The table below lists lattice parameter b, band gap and lattice parameter c for 8 crystals of space group F222 that contain oxygen, calculated with PBE in VASP 6.6.1.

| crystal | b (Å) | band gap (eV) | c (Å) |
|---|---|---|---|
| VAlCu4O6 | 9.66 | 0.000 | 17.18 |
| VAlAg4O6 | 8.22 | 0.211 | 18.46 |
| Na4VAlO6 | 8.83 | 1.588 | 18.07 |
| SnSiO4 | 10.17 | 2.511 | 16.21 |
| Na4SeSO8 | 10.16 | 3.524 | 12.63 |
| TiSiO4 | 10.23 | 3.658 | 15.89 |
| HfSiO4 | 10.70 | 4.811 | 16.58 |
| ZrSiO4 | 10.76 | 4.842 | 16.73 |

Band gap and lattice parameter b tend to rise together: where band gap is larger, lattice parameter b is usually larger. The tendency does not hold for VAlAg4O6 and VAlCu4O6. With band gap values of 0.211 eV and 0.000 eV, the lattice parameter b of VAlAg4O6 is smaller: 8.22 Å against 9.66 Å.